**Calculated change in volume per atom and substitution energy of fluorine-doped crystals**

The table below gives the change in volume per atom and substitution energy of 7 fluorine-doped crystals, which I calculated with r2SCAN in VASP.

\begin{tabular}{lrrrr}
\hline
crystal & crystal structure & defect & change in volume (\%) & substitution energy (eV) \\
\hline
SiO2 & P4\_2/mnm & F-doped, cell of 24 atoms & 4.478 & 5.19 \\
SiGeO4 & Cmmm & F-doped, cell of 24 atoms & 3.857 & 2.75 \\
Al2SiO5 & Pnma & F-doped, cell of 32 atoms & 2.541 & 4.26 \\
ScZnGaO4 & R3m & F-doped, cell of 28 atoms & 2.266 & 0.87 \\
RuO2 & P4\_2/mnm & F-doped, cell of 24 atoms & 1.007 & -0.73 \\
NaNO2 & Imm2 & F-doped, cell of 32 atoms & 0.786 & -0.49 \\
TiSn3Se4S4 & Cm & F-doped, cell of 24 atoms & -0.280 & -2.88 \\
\hline
\end{tabular}

Crystals with a higher substitution energy mostly have a larger change in volume per atom as well. The tendency does not hold for F-doped Al2SiO5 and F-doped SiGeO4. Although F-doped Al2SiO5 has the higher substitution energy, 4.26 eV compared with 2.75 eV, its change in volume per atom of 2.541 % is smaller than the 3.857 % of F-doped SiGeO4. The change in volume per atom is largest for F-doped SiO2 and smallest for F-doped TiSn3Se4S4. Averaged over the 3 crystals that contain silicon, the change in volume per atom is 3.625 %. For the rest it is 0.945 %.